# The maximum atomic spin moments of crystals of three elements

Below are calculated values for 14 crystals of three elements. The table gives the maximum atomic spin moments, computed with PBE in SIESTA 5.4.2. Relaxation of the structures was done earlier, with PBEsol. The calculations do not give the mean atomic mass. It is derived from the formula of each crystal.

| crystal | mean atomic mass (u) | max. spin moment of an atom (μB) |
|---|---|---|
| LiMn2O3 (C2/c) | 27 | 4.1 |
| AlFeO3 (R32) | 26 | 3.9 |
| MnCoNi6 (R-3m) | 58 | 3.3 |
| Fe2CoPt (P4mm) | 91 | 2.9 |
| Fe3Ni4Pt (R-3m) | 75 | 2.7 |
| FeNi4Pt (P3m1) | 81 | 2.6 |
| Fe2NiSi (F-43m) | 50 | 2.6 |
| GaFe2N (P2_1) | 49 | 1.7 |
| CoCuAg2 (Ama2) | 85 | 1.6 |
| TiGaO3 (R3c) | 33 | 0.9 |
| RuPbO3 (Imma) | 71 | 0.8 |
| ZnCu3F8 (Cmmm) | 34 | 0.7 |
| Ti2FeCo (P4/mmm) | 53 | 0.6 |
| Zn3CuO4 (P3m1) | 40 | 0.0 |

LiMn2O3 has the largest maximum atomic spin moment in the table, 4.1 μB. Zn3CuO4 has the smallest, 0.0 μB. Across these crystals, the maximum atomic spin moment says little about the mean atomic mass. Of the crystals in the table, 3 contain copper. They average 0.8 μB in maximum atomic spin moment. The remaining crystals average 2.4 μB.